## Crystals of space group P6/mmm: density and volume per atom

This table covers 15 crystals of space group P6/mmm. Listed are density and volume per atom, calculated at the PBE level with VASP. Mean atomic mass is taken from the formula and is not an output of the calculations.

| crystal | density (g/cm³) | mean atomic mass (u) | volume per atom (Å³) |
|---|---|---|---|
| ScSn3Se | 4.8 | 96 | 33.44 |
| K3TbTe2 | 4.0 | 89 | 37.05 |
| Cu4W | 6.9 | 88 | 20.98 |
| TiRu2 | 9.2 | 83 | 14.98 |
| Ge5Sn | 6.0 | 80 | 22.15 |
| Ti2Sn | 6.5 | 71 | 18.33 |
| BaSr2S3 | 2.1 | 68 | 52.83 |
| CaNb2O5 | 3.4 | 38 | 18.78 |
| RbAl2O3 | 4.3 | 31 | 12.20 |
| TiB | 3.5 | 29 | 13.73 |
| CrO2 | 5.0 | 28 | 9.28 |
| P5C | 3.6 | 28 | 12.83 |
| LiAl2 | 1.9 | 20 | 17.89 |
| BF | 1.9 | 15 | 12.74 |
| TiB2H2 | 3.0 | 14 | 7.93 |

The 3 crystals that contain boron have a mean density of 2.8 g/cm³. The others average 4.8 g/cm³. In most pairs of crystals, the one with the higher mean atomic mass also has the higher density. An exception: BaSr2S3 has a mean atomic mass of 68 u against 28 u for CrO2, so the higher value, but a density of 2.1 g/cm³ against 5.0 g/cm³, which is lower. BaSr2S3 has the heavier atoms, yet it is less dense than CrO2. The reason is the volume per atom: 52.83 Å³ for BaSr2S3 against 9.28 Å³ for CrO2. The same deviation appears for K3TbTe2 and Ti2Sn. With 89 u against 71 u, the mean atomic mass of K3TbTe2 is higher. Its density, 4.0 g/cm³, is nevertheless lower than that of Ti2Sn, 6.5 g/cm³. Density is mean atomic mass over volume per atom. For K3TbTe2 the mean atomic mass is higher than for Ti2Sn, but the volume per atom is larger as well, 37.05 Å³ against 18.33 Å³. That makes K3TbTe2 the less dense of the two.